**Crystals that contain magnesium: density of states near the Fermi level and Fermi velocity**

We calculated density of states near the Fermi level and Fermi velocity for 10 crystals that contain magnesium. All values come from PBE+D3(BJ) calculations carried out in CP2K.

```
crystal                DOS within 0.2 eV of the Fermi level (states/eV per atom)  mean Fermi velocity (×10⁵ m/s)
MgAuSn (half-Heusler)                                                      0.325                           10.58
LiMg (CsCl type)                                                           0.360                           10.45
MgZn2Ag (Heusler)                                                          0.238                           13.07
MgSiN2 (P-6m2)                                                             0.580                            2.22
MgAg (CsCl type)                                                           0.264                           13.53
LaMg (CsCl type)                                                           1.016                            3.67
LiMg (WC type)                                                             0.436                            9.02
MgCuSn (half-Heusler)                                                      0.323                           10.66
MgCuO2 (P4mm)                                                              0.174                            6.54
MgSiAsP (R3m)                                                              0.387                            3.40
```

Crystals with a higher Fermi velocity tend to have a lower density of states near the Fermi level, though not in every case. The tendency does not hold for MgAuSn and MgCuO2. Although the Fermi velocity of MgAuSn is higher (10.58 ×10⁵ m/s compared with 6.54 ×10⁵ m/s), its density of states near the Fermi level of 0.325 states/eV per atom is higher than the 0.174 states/eV per atom of MgCuO2. The density of states near the Fermi level ranges from 0.174 states/eV per atom for MgCuO2 to 1.016 states/eV per atom for LaMg.